We calculated the minimum direct gaps of 7 crystals of space group P3m1 that contain nitrogen with HSEsol. The calculations were run in VASP, and the results are collected in the table below. All structures were first relaxed with r2SCAN. Only then were the listed properties calculated, with a different method. The mean atomic mass is not a result of the calculations. It follows directly from the chemical formula.

| crystal | mean atomic mass (u) | minimum direct gap (eV) |
|---|---|---|
| GaIn2N3 | 57 | 0.901 |
| AlB2PN2 | 18 | 2.403 |
| YAlBN3 | 28 | 2.955 |
| In5BN6 | 56 | 0.734 |
| ZnSiN2 | 30 | 2.059 |
| AlBN2 | 16 | 6.563 |
| AlGaBN3 | 25 | 4.737 |

The minimum direct gap and the mean atomic mass tend to run in opposite directions here. Where the minimum direct gap is larger, the mean atomic mass is mostly lower. GaIn2N3 and In5BN6 show an exception. The minimum direct gap is larger for GaIn2N3 (0.901 eV, against 0.734 eV for In5BN6), yet the mean atomic mass of GaIn2N3 is higher: 57 u against 56 u. For the 4 crystals that contain aluminium, the mean minimum direct gap comes to 4.165 eV. The remaining crystals give a mean of 1.231 eV. The largest minimum direct gap in the table belongs to AlBN2 (6.563 eV). The smallest minimum direct gap belongs to In5BN6 (0.734 eV).